For this screening we calculated the densities of 11 crystals of two elements using WC as implemented in GPAW, and the results are collected in the table. One column, the mean atomic mass, is simply worked out from the formula rather than calculated.

| crystal | mean atomic mass (u) | density (g/cm³) |
|---|---|---|
| YIr2 (cubic Laves) | 158 | 14.881 |
| YHg (rock salt) | 145 | 8.622 |
| MnAg3 (Cu3Au type) | 95 | 9.563 |
| TiNb (Cmmm) | 70 | 6.899 |
| MgAg (CsCl type) | 66 | 6.182 |
| CeO2 (fluorite) | 57 | 7.221 |
| NbC (rock salt) | 52 | 7.909 |
| Si5Ge3 (Amm2) | 45 | 3.529 |
| AlCo (R-3m) | 43 | 5.918 |
| GeC (NiAs type) | 42 | 6.665 |
| TiSi (P4/nmm) | 38 | 4.238 |

The highest density belongs to YIr2 and the lowest density to Si5Ge3, with 14.881 g/cm³ and 3.529 g/cm³ respectively. As a rule, though not without exceptions, a crystal with a higher mean atomic mass in this table also has a higher density. Compare TiNb with NbC: the mean atomic mass is higher for TiNb (70 u against 52 u), while the density is lower (6.899 g/cm³ against 7.909 g/cm³). For TiNb the atoms are heavier than for NbC, yet the density is lower. The larger volume per atom explains this: 16.94 Å³ for TiNb against 11.01 Å³ for NbC.